# Lattice parameter a, formation energy and minimum direct gap for crystals of space group I4/mmm that contain oxygen

For 7 crystals of space group I4/mmm that contain oxygen, the lattice parameter a, formation energy and minimum direct gap were calculated with SCAN in VASP. The values are given below.

```
crystal	a (Å)	formation energy (eV/atom)	minimum direct gap (eV)
Sb2SeO2	3.77	-0.9083	1.17
Bi2SeO2	3.89	-0.9271	1.69
Ba4Sb2O	5.27	-1.7381	0.93
Sr4Sb2O	4.98	-1.7695	1.43
BaO2	3.81	-2.1835	2.78
Ta2PbBi2O9	3.90	-2.2342	3.03
BaTa2Bi2O9	3.93	-2.5549	2.80
```

The minimum direct gap and the formation energy tend to move in opposite directions. Against the tendency, the formation energy of Sb2SeO2 is higher than that of Ba4Sb2O (-0.9083 eV/atom against -1.7381 eV/atom), although Sb2SeO2 has the larger minimum direct gap (1.17 eV against 0.93 eV). Mean formation energy: -2.1588 eV/atom for the 3 crystals that contain barium, -1.4598 eV/atom for all others. Formation energy: maximum for Sb2SeO2 (-0.9083 eV/atom), minimum for BaTa2Bi2O9 (-2.5549 eV/atom).